### Table of substitution energy and density of states near the Fermi level for point defects in crystals that contain tin

For 14 point defects in crystals that contain tin, the substitution energy and density of states near the Fermi level given here come from PBEsol calculations run in the unnamed code.

```
crystal	crystal structure	defect	substitution energy (eV)	DOS within 0.4 eV of the Fermi level (states/eV per atom)
Si2Ge2SnC	Cm	N-doped, cell of 36 atoms	-1.600	0.2
Mo3Sn	Pm-3n	Ga-doped, cell of 32 atoms	-0.828	0.6
Si3Sn	P2_1/m	Ga-doped, cell of 32 atoms	-0.732	0.2
Zr5Sn2C3	R-3m	S-doped, cell of 30 atoms	-0.617	0.4
CuSn	NiAs type	Au-doped, cell of 32 atoms	-0.273	0.3
AuSn	Cmcm	Al-doped, −1.5% biaxial strain in the (11-20) plane, cell of 32 atoms	-0.134	0.4
AuPdSn8	C222	In-doped, cell of 30 atoms	0.023	0.4
Ge9Sn	R3m	Si-doped, cell of 30 atoms	0.089	0.1
Ge3Sn2	Cm	As-doped, cell of 30 atoms	0.309	0.1
Th2Sn3Bi3	R-3m	Al-doped, cell of 32 atoms	0.436	0.6
CdSnSb2	R3m	Bi-doped, cell of 28 atoms	0.508	0.3
Zr2Hf3Sn	Pmm2	Y-doped, cell of 24 atoms	0.519	1.0
CuAu2Sn3	P-3m1	As-doped, cell of 36 atoms	0.577	0.3
Pd5GeSn	P4/mmm	Cd-doped, cell of 28 atoms	0.921	0.3
```

In this set, substitution energies and densities of states near the Fermi level vary without any clear connection. The substitution energy of Cd-doped Pd5GeSn, 0.921 eV, is the highest substitution energy listed, while that of N-doped Si2Ge2SnC, −1.600 eV, is the lowest substitution energy. The energies refer to neutral defects and to atoms taken from or returned to the pure elements.